## Maximum shift of a host atom, outward shift of the neighbours and defect formation energy in a set of point defects in crystals that contain sulfur

The following table contains calculated values: the maximum shift of a host atom, outward shift of the neighbours and defect formation energy of 8 point defects in crystals that contain sulfur, obtained with LDA in CP2K.

| crystal | crystal structure | defect | max. shift of a host atom (Å) | mean outward shift of neighbours (Å) | defect formation energy (eV) |
|---|---|---|---|---|---|
| CdSbS2Br | C2/m | Sb vacancy, cell of 29 atoms | 0.680 | 0.0 | 3.5 |
| SiSnS4 | P-4m2 | Si-on-S antisite (next to 2 Si), cell of 24 atoms | 0.062 | 0.0 | 2.8 |
| BiSCl | Pnma | Cl vacancy, cell of 23 atoms | 0.071 | 0.0 | 2.8 |
| NiS2 | Pa-3 | Ni vacancy, cell of 23 atoms | 0.053 | 0.0 | 1.2 |
| Cd5Te2SeS2 | R3m | Se-on-S antisite (site 1 of 2), cell of 30 atoms | 0.090 | 0.1 | 0.2 |
| ZrSnSe2S2 | Pm | S-on-Se antisite (next to 2 Sn and 1 Zr), cell of 24 atoms | 0.065 | 0.0 | -0.3 |
| ZnCd3S4 | Cm | Zn-on-Cd antisite (site 1 of 3), cell of 32 atoms | 0.189 | -0.2 | -0.5 |
| Ti2SeS3 | P3m1 | S-on-Se antisite, cell of 24 atoms | 0.121 | 0.0 | -0.5 |

The Sb vacancy in CdSbS2Br shows the largest maximum shift of a host atom in the table (0.680 Å), while the smallest belongs to the Ni vacancy in NiS2 (0.053 Å). In this table, the outward shift of the neighbours and the maximum shift of a host atom show no clear relation. The energies listed are for neutral defects, where atoms are exchanged with the pure elements.